Crystals of space group Cm that contain arsenic compared by formation energies

For 17 crystals of space group Cm that contain arsenic, the table gives the formation energies as calculated with r2SCAN in VASP. Unlike the other columns, the mean atomic mass comes directly from the formula rather than from the calculations.

| crystal | formation energy (eV/atom) | mean atomic mass (u) |
|---|---|---|
| Al4In2As3N3 | -0.59 | 50 |
| Al3In3AsP5 | -0.53 | 55 |
| Ga8AsP7 | -0.51 | 53 |
| AlGa3InAsP4 | -0.51 | 55 |
| Al2Ga5InAs8 | -0.48 | 70 |
| AlGaIn2As3P | -0.45 | 73 |
| AlIn6As5P2 | -0.42 | 82 |
| Ga2In4AsP5 | -0.41 | 69 |
| AlGaIn2Sb2As2 | -0.32 | 90 |
| Ga3In3Sb2As4 | -0.32 | 91 |
| GaIn3Sb2As2 | -0.30 | 101 |
| AlIn6As5N2 | -0.24 | 80 |
| Ga3SbAs2P2 | -0.18 | 68 |
| AlIn4As3N2 | -0.15 | 74 |
| Au4As5P | -0.05 | 119 |
| GaSb4As5 | -0.05 | 93 |
| In3SbAsN | -0.03 | 93 |

In3SbAsN has the highest formation energy in the table (-0.03 eV/atom), and Al4In2As3N3 has the lowest formation energy (-0.59 eV/atom). In most cases, the crystal with the higher mean atomic mass also has the higher formation energy. AlIn6As5P2 departs from this trend: its mean atomic mass is higher than that of Ga3SbAs2P2 (82 u against 68 u), yet its formation energy is lower (-0.42 eV/atom against -0.18 eV/atom). Crystals that contain antimony, 6 in number, reach a mean formation energy of -0.20 eV/atom, while the others reach -0.39 eV/atom.